**How crystals of space group P6_3/mmc compare in density and mean nearest-neighbour distance**

Using VASP and PBE, we calculated the density and mean nearest-neighbour distance for 8 crystals of space group P6_3/mmc, and the table shows the results. Unlike the other properties, the mean atomic mass needs no calculation beyond simple arithmetic, since it comes straight from the formula.

| crystal | density (g/cm³) | mean atomic mass (u) | mean nearest-neighbour distance (Å) |
|---|---|---|---|
| InAg2 | 9.26 | 110 | 2.8372 |
| SrAuBi | 8.87 | 165 | 3.0839 |
| TiCuSb | 7.55 | 78 | 2.7054 |
| Zn2Ga2O5 | 5.66 | 39 | 1.9760 |
| HfPd3 | 12.83 | 124 | 2.8158 |
| La | 6.19 | 139 | 3.7256 |
| MgCu2Si | 5.17 | 45 | 2.4128 |
| LiGaC | 3.90 | 30 | 2.2180 |

- Of all the crystals here, HfPd3 has the highest density (12.83 g/cm³) and LiGaC the lowest (3.90 g/cm³).
- Look down the table and a trend appears: crystals whose density is higher usually have a mean atomic mass that is higher.
- Compare InAg2 with La. InAg2 has a higher density, 9.26 g/cm³ against 6.19 g/cm³, and still its mean atomic mass, at 110 u, is lower than that of La, at 139 u.
- Despite its heavier atoms, La falls behind InAg2 in density. Each of its atoms occupies 37.25 Å³, against 19.76 Å³ in InAg2, and since density is mean atomic mass divided by volume per atom, this is the whole story.
- HfPd3 and SrAuBi break the pattern too: HfPd3 has the higher density (12.83 g/cm³ against 8.87 g/cm³), yet its mean atomic mass is lower than that of SrAuBi (124 u against 165 u).
- At first glance SrAuBi should be the denser crystal, since its atoms are heavier than those of HfPd3. But each atom also has more space, 30.79 Å³ compared with 16.10 Å³. Because density is mean atomic mass over volume per atom, that larger volume is what puts SrAuBi behind.